## Summary of density of states near the Fermi level, distance to the site's neighbours and change in volume per atom in point defects in crystals that contain nitrogen

The table lists density of states near the Fermi level, distance to the site's neighbours and change in volume per atom for 7 point defects in crystals that contain nitrogen, calculated with r2SCAN in VASP 6.6.1.

\begin{tabular}{lrrrrr}
\hline
crystal & crystal structure & defect & DOS within 0.4 eV of the Fermi level (states/eV per atom) & mean distance to neighbours (Å) & change in volume (\%) \\
\hline
TiNb2MoN4 & P-6m2 & Sb-doped, cell of 32 atoms & 0.47 & 2.2819 & 2.23 \\
Zr2InN & P6\_3/mmc & 25\% P & 0.41 & 2.5024 & 5.35 \\
W3MoN4 & P-6m2 & F-doped, cell of 24 atoms & 0.41 & 2.3859 & 2.39 \\
TiN & rock salt & 6.25\% Nb & 0.40 & 2.1699 & 0.86 \\
ZrTi2CN2 & I4mm & S-doped, cell of 30 atoms & 0.32 & 2.4103 & 3.96 \\
ZrHfN2 & Pmma & 25\% Pb & 0.29 & 2.5147 & 5.74 \\
Zr3HfN4 & P-6m2 & C-doped, cell of 32 atoms & 0.25 & 2.2773 & 0.50 \\
\hline
\end{tabular}

Across these crystals, the change in volume per atom says little about the density of states near the Fermi level.